This table holds mean nearest-neighbour distance and surface energy of 7 films with (001) faces, all worked out by calculation in UPET with PET-OMat-S.

```
crystal      crystal structure    film  mean nearest-neighbour distance (Å)  surface energy (J/m²)
TiGe2(001)                Fddd  11.0 Å                                2.616                    1.3
ZrSi2(001)                Cmcm   3.7 Å                                2.523                    1.5
Ru(001)                    fcc   3.8 Å                                2.491                    2.9
Fe(001)                    fcc   5.1 Å                                2.444                    2.5
TiSiGe(001)               C2/c   6.5 Å                                2.568                    1.5
Pt2Mo(001)                Immm  16.5 Å                                2.742                    2.1
WPbO4(001)              I4_1/a  12.2 Å                                1.946                    0.2
```

Ru(001) has the highest surface energy in the table, at 2.9 J/m², and WPbO4(001) the lowest, at 0.2 J/m². The mean nearest-neighbour distance and the surface energy show no obvious connection here.